## Values of effective electron mass and minimum direct gap for a set of crystals that contain tin

For 13 crystals that contain tin, I calculated the effective electron mass and minimum direct gap with PBEsol in GPAW, and the results are in the table below. The crystal structures were relaxed with PBE before these calculations. Unlike the other columns, the mean atomic mass is simply worked out from the formula. One caveat: calculations like these can't show that every crystal here can be made, and some exist only on paper.

```
crystal,mean atomic mass (u),electron mass (mₑ),minimum direct gap (eV)
Si7SnC8 (Pm),26,0.350,1.52
Mg2SiSnO6 (R3),29,0.361,3.33
SnSiO4 (P6_3),35,0.595,2.97
SnSiO4 (P-3m1),35,0.430,1.63
TiZn2SnO6 (C2/m),39,0.364,2.05
GeSnO4 (P2/c),43,0.167,1.17
SiSnC2 (P-4m2),43,0.290,1.96
Ge2SnN4 (R3m),46,0.121,0.71
ZrHfSnO6 (P3m1),54,0.648,2.93
GeSnN2 (Ima2),55,0.266,1.50
Zr3Sn2Pb5O15 (R3m),71,0.626,2.40
BaSnO2 (R3m),72,1.143,2.32
CsSnI3 (P4/mbm),126,0.118,0.56
```

On the whole, the effective electron mass rises with the minimum direct gap in this table. Mg2SiSnO6 and BaSnO2 go the other way. The minimum direct gap is 3.33 eV for Mg2SiSnO6 and 2.32 eV for BaSnO2, so larger for Mg2SiSnO6, but the effective electron mass of Mg2SiSnO6 is smaller, 0.361 mₑ against 1.143 mₑ. Of all the crystals here, BaSnO2 has the largest effective electron mass (1.143 mₑ) and CsSnI3 the smallest (0.118 mₑ).